## Calculated density of states near the Fermi level and work function of sheets that contain sulfur

Using r2SCAN in GPAW, we calculate the density of states near the Fermi level and work function for each of 7 sheets that contain sulfur. The table shows the values.

\begin{tabular}{lrr}
\hline
crystal & DOS within 0.2 eV of the Fermi level (states/eV per atom) & work function (eV) \\
\hline
Re2MoS6 & 0.7 & 4.21 \\
HfTaTe2S2 & 0.5 & 4.68 \\
ReWTe3S & 0.3 & 4.69 \\
HfTeS & 0.1 & 5.02 \\
NbWTe3S & 0.6 & 5.14 \\
ZrReS4 & 0.2 & 6.03 \\
Nb2SeS3 & 0.7 & 6.04 \\
\hline
\end{tabular}

For these crystals, the density of states near the Fermi level tells us little about the work function: the two show no clear relation. Re2MoS6 gives the smallest work function we find in this table, 4.21 eV, while Nb2SeS3 gives the largest work function, 6.04 eV.